Listed below are 7 crystals with the cubic perovskite structure that contain chlorine with their lattice parameter a and minimum direct gap, all calculated in GPAW 26.7.0 with PBE.

| crystal | a (Å) | minimum direct gap (eV) |
|---|---|---|
| TlCdCl3 | 5.239 | 2.594 |
| KCdCl3 | 5.241 | 2.455 |
| RbCdCl3 | 5.269 | 2.347 |
| CsCdCl3 | 5.315 | 2.151 |
| CsGeCl3 | 5.330 | 1.034 |
| CsSnCl3 | 5.635 | 0.996 |
| CsPbCl3 | 5.721 | 2.125 |

As a rule, the minimum direct gap is smaller where the lattice parameter a is larger, with some exceptions. CsPbCl3 has a larger lattice parameter a than CsGeCl3 (5.721 Å against 5.330 Å). Its minimum direct gap, at 2.125 eV, is nevertheless larger than the 1.034 eV of CsGeCl3.

The 4 crystals that contain cadmium have a mean minimum direct gap of 2.387 eV. The others average 1.385 eV. The minimum direct gap ranges from 0.996 eV for CsSnCl3 to 2.594 eV for TlCdCl3.